The table lists bulk modulus, transverse speed of sound and longitudinal speed of sound for 9 crystals that contain oxygen. All values were calculated with WC in Quantum ESPRESSO.

| crystal | structure | bulk modulus (GPa) | transverse speed of sound (km/s) | longitudinal speed of sound (km/s) |
|---|---|---|---|---|
| Au2O | Pn-3m | 119.3 | 0.421 | 3.049 |
| SiO2 | P3_121 | 29.4 | 3.874 | 5.604 |
| CsAlO2 | Fd-3m | 98.3 | 3.118 | 5.799 |
| RbAlO2 | Fd-3m | 94.9 | 3.329 | 6.375 |
| SrHfO3 | cubic perovskite | 172.1 | 3.700 | 6.417 |
| SrSnO3 | cubic perovskite | 156.3 | 3.861 | 6.689 |
| SrZrO3 | cubic perovskite | 164.0 | 4.199 | 7.369 |
| TiGeO3 | cubic perovskite | 197.8 | 4.241 | 8.006 |
| SrTiO3 | cubic perovskite | 185.8 | 4.773 | 8.152 |

The longitudinal speed of sound and the bulk modulus tend to rise together. Crystals with a higher longitudinal speed of sound mostly have a higher bulk modulus. Not every pair fits. For RbAlO2, the longitudinal speed of sound is 6.375 km/s, higher than the 3.049 km/s of Au2O. Its bulk modulus of 94.9 GPa is lower than the 119.3 GPa of Au2O.

For bulk modulus, TiGeO3 leads with 197.8 GPa. SiO2 comes last with 29.4 GPa. A mean bulk modulus of 169.6 GPa holds for the 4 crystals that contain strontium. The remaining ones average 107.9 GPa. RbAlO2 and SrHfO3 match closely in longitudinal speed of sound (6.375 km/s, 6.417 km/s). They part clearly in bulk modulus (94.9 GPa, 172.1 GPa).